The table lists the net spin moments per atom of 8 crystals that contain oxygen, calculated with rSCAN in VASP. Structures relaxed previously with PBEsol were used for these calculations. Unlike the other values, the mean atomic mass was not calculated but taken from the formula.

\begin{tabular}{lrrr}
\hline
crystal & structure & mean atomic mass (u) & net moment per atom (μB) \\
\hline
NaFeO2 & R-3m & 28 & 1.2 \\
MoO2 & rutile & 43 & 0.7 \\
V2O3 & R-3c & 30 & 0.5 \\
MoSnO4 & Pmn2\_1 & 46 & 0.3 \\
CoP2O6 & P4\_2/mnm & 24 & 0.3 \\
SrCaHfRuO6 & I-4 & 50 & 0.2 \\
HfVO4 & I-4m2 & 49 & 0.2 \\
Hf2TiNbO8 & Pmmm & 52 & 0.0 \\
\hline
\end{tabular}

Crystals with a higher mean atomic mass tend to have a smaller net spin moment per atom, though not without exceptions. The tendency does not hold for MoO2 compared with CoP2O6. With mean atomic mass values of 43 u and 24 u, their net spin moments per atom are 0.7 μB and 0.3 μB, so the net spin moment per atom of MoO2 is larger. The largest net spin moment per atom in the table is found for NaFeO2 (1.2 μB), the smallest for Hf2TiNbO8 (0.0 μB).